**Computed change in volume per atom and distance to the site's neighbours for point defects in crystals that contain mercury**

So we have 11 point defects in crystals that contain mercury. For each, the table shows the change in volume per atom and distance to the site's neighbours, calculated with r2SCAN+rVV10. The code was the unnamed code.

| crystal | crystal structure | defect | change in volume (%) | mean distance to neighbours (Å) |
|---|---|---|---|---|
| HgO | P3_221 | Se-doped, cell of 24 atoms | 4.564 | 1.78 |
| Cd3Hg2S5 | R3m | 5% Bi | 1.945 | 2.78 |
| HgS | zinc blende | Pb-doped, cell of 32 atoms | 1.844 | 2.80 |
| Mg2ZnCd2HgTe6 | C2 | 16.7% In | 0.971 | 2.87 |
| Hg3TeS2 | P3m1 | In-doped, cell of 24 atoms | 0.729 | 2.61 |
| CuAgHgSnS4 | I-4 | Zn-doped, cell of 64 atoms | 0.707 | 2.33 |
| CuAgHgSnTe4 | I-4 | Pd-doped, cell of 40 atoms | 0.286 | 2.60 |
| Hg5Te2Se2S | Cm | Ga-doped, cell of 30 atoms | -0.849 | 2.52 |
| ZnHgSn2Sb4 | I-4 | Al-doped, cell of 32 atoms | -1.545 | 2.68 |
| CdHg3Te4 | P-43m | 6.25% As | -1.881 | 2.56 |
| HgSe | P3_221 | Si-doped, cell of 24 atoms | -2.711 | 2.54 |

Sort by the distance to the site's neighbours and look at the change in volume per atom. It jumps around. No clear relation. For the change in volume per atom, the two ends are Se-doped HgO at 4.564 % and Si-doped HgSe at -2.711 %.